## Results for crystals of space group Cmmm: minimum optical phonon frequency, Young's modulus, Debye temperature and longitudinal speed of sound

The minimum optical phonon frequency, Young's modulus, Debye temperature and longitudinal speed of sound reported here for 15 crystals of space group Cmmm are calculated values. They were obtained with the unnamed code, using r2SCAN.

```
crystal,min. optical phonon at Γ (cm⁻¹),Young's modulus (GPa),elastic Debye temperature (K),longitudinal speed of sound (km/s)
AgMo3,31.3,164.5,322.13,5.312
TaW3,96.4,334.6,344.03,4.963
TiNbMo2,81.4,171.7,360.79,5.806
MgZnO2,73.4,98.7,430.74,6.520
NbMo3,107.4,280.7,435.83,6.309
TiMo3,108.4,253.7,439.08,6.319
TaAl6W,82.8,255.5,507.96,6.366
NbAl6W,93.2,250.4,551.31,6.916
Zr3HfN4,130.3,396.8,612.75,7.357
Ta3VC4,-27.1,555.2,639.51,7.087
ThMoB4,127.9,450.3,673.30,7.308
WMoSi4,185.8,468.3,688.95,7.828
ThVB4,135.1,433.8,700.90,7.502
Ti3NbN4,146.5,474.5,857.69,9.497
TiSiO4,122.1,402.8,973.58,10.654
```

Of the crystals listed, WMoSi4 has the highest minimum optical phonon frequency (185.8 cm⁻¹) and Ta3VC4 the lowest minimum optical phonon frequency (-27.1 cm⁻¹). Where the Debye temperature is higher, the minimum optical phonon frequency is mostly higher too.

Counter to this tendency, the minimum optical phonon frequency of Ta3VC4 (-27.1 cm⁻¹) is lower than that of TaW3 (96.4 cm⁻¹), even though the Debye temperature of Ta3VC4 is higher (639.51 K vs 344.03 K). The 3 crystals that contain tantalum have a mean minimum optical phonon frequency of 50.7 cm⁻¹, whereas the mean for the remaining crystals is 111.9 cm⁻¹.

Imaginary phonon frequencies are listed as negative numbers in the table. Their presence shows that the structure is not stable in the given form.